## Ionisation energy and minimum direct gap of films that contain strontium

The table lists the ionisation energy and minimum direct gap of 7 films that contain strontium, all calculated with LDA in GPAW 26.7.0. The crystal structures had been relaxed with PBEsol before these calculations.

| crystal | crystal structure | film | ionisation energy (eV) | minimum direct gap (eV) |
|---|---|---|---|---|
| BaSrPI(11-20) | R3m | 6.9 Å | 3.285 | 0.66 |
| SrZnCdAs2(11-20) | P3m1 | 8.6 Å | 4.154 | 0.47 |
| BaSrTe2(110) | – | 10 Å, Sr at the surface | 4.544 | 1.75 |
| BaSrI2F2(010) | P2_1/m | 9.1 Å | 6.138 | 4.04 |
| SrSnS3(010) | Pnma | 5.8 Å | 6.289 | 1.41 |
| SrSb2O6(10-11) | P-31m | 10.5 Å | 7.182 | 2.02 |
| SrF2(010) | Pnma | 7.5 Å | 7.646 | 6.18 |

The minimum direct gap is largest for SrF2(010) at 6.18 eV and smallest for SrZnCdAs2(11-20) at 0.47 eV. The table shows a tendency for the ionisation energy to rise along with the minimum direct gap. An exception appears between BaSrPI(11-20) (minimum direct gap 0.66 eV, ionisation energy 3.285 eV) and SrZnCdAs2(11-20) (minimum direct gap 0.47 eV, ionisation energy 4.154 eV). The minimum direct gap is larger for BaSrPI(11-20), but its ionisation energy is lower.